Computed density, lattice parameter a and band gap of crystals of space group P4/nmm that contain tellurium

The table lists the density, lattice parameter a and band gap of 9 crystals of space group P4/nmm that contain tellurium, which we calculate with PBE in GPAW.

| crystal | density (g/cm³) | a (Å) | band gap (eV) |
|---|---|---|---|
| ZrGeTe | 7.38 | 3.8907 | 0.0 |
| YTeF | 6.28 | 4.0526 | 0.5 |
| CuBiTeO | 8.65 | 4.0535 | 0.0 |
| ZrSnTe | 7.61 | 4.0974 | 0.0 |
| GaAuTe2 | 8.72 | 4.1367 | 0.0 |
| NaLiTe | 3.44 | 4.5437 | 2.3 |
| NaAgTe | 5.48 | 4.5732 | 0.4 |
| RbCuTe | 5.06 | 4.7190 | 0.6 |
| KLiTe | 3.17 | 4.8434 | 2.4 |

Sorting by band gap, we find that the lattice parameter a mostly rises along with it. A comparison of YTeF and GaAuTe2 runs against this tendency. YTeF has the larger band gap of the two (0.5 eV against 0.0 eV), while its lattice parameter a (4.0526 Å) is smaller than that of GaAuTe2 (4.1367 Å). Among the crystals, KLiTe reaches the largest lattice parameter a with 4.8434 Å, while ZrGeTe shows the smallest lattice parameter a with 3.8907 Å.